Calculated effective hole mass and density for crystals that contain barium

Using VASP 6.6.1 with PBEsol, the effective hole mass and density of 9 crystals that contain barium were calculated, and they are listed in the following table.

```
crystal             hole mass (mₑ)  density (g/cm³)
Ba3SrCl8 (Pm-3m)              1.11              3.6
BaTi2PbO6 (P4mm)              1.57              7.1
BaSc2B2O7 (R32)               2.46              2.8
Ba2ZrGeO6 (Amm2)              1.45              6.6
Ba3Zr2S7 (I4/mmm)             0.76              4.3
BaSc2ZrO6 (R32)               0.95              5.3
BaTaAlPbO6 (F-43m)            0.85              8.7
BaZrGa2O6 (R32)               1.28              6.7
BaLi2GeSe4 (I-42m)            0.67              4.5
```

BaTaAlPbO6 has the highest density in the table, 8.7 g/cm³, and BaSc2B2O7 has the lowest, 2.8 g/cm³. No clear connection between the density and the effective hole mass can be seen in this table. Grouping the crystals shows that the 6 which contain oxygen reach a mean density of 6.2 g/cm³, against 4.1 g/cm³ for the others.